Table of Poisson's ratio and Debye temperature, crystals that contain zirconium

This table holds calculated Poisson's ratio and Debye temperature for 8 crystals that contain zirconium. The method was SevenNet-0, and the program was SevenNet 0.13.0.

```
crystal             Poisson's ratio  elastic Debye temperature (K)
Mg2ZrSiO6 (R3)                 0.27                            658
Zr2SiGeO8 (I-4m2)              0.32                            601
Mg3Zr2O7 (Cmc2_1)              0.28                            585
ZrHfC2O8 (I-4m2)               0.32                            553
Sr2ZrRuO6 (P4/mmm)             0.31                            481
ZrHfN2 (P-6m2)                 0.32                            466
ZrHfTiNbSi4 (Pm)               0.32                            396
ZrTaSi2Ge2 (C2)                0.34                            334
```

Of all entries, Mg2ZrSiO6 shows the highest Debye temperature, 658 K. At the other end is ZrTaSi2Ge2, with 334 K. In most cases, where the Poisson's ratio is higher, the Debye temperature is lower. Compare Zr2SiGeO8 and Sr2ZrRuO6. Zr2SiGeO8 has the higher Poisson's ratio, 0.32 against 0.31. Its Debye temperature, 601 K, is still higher than the 481 K of Sr2ZrRuO6. Split the table by whether the crystals contain oxygen. The 5 that do have a mean Debye temperature of 576 K. The others have 399 K.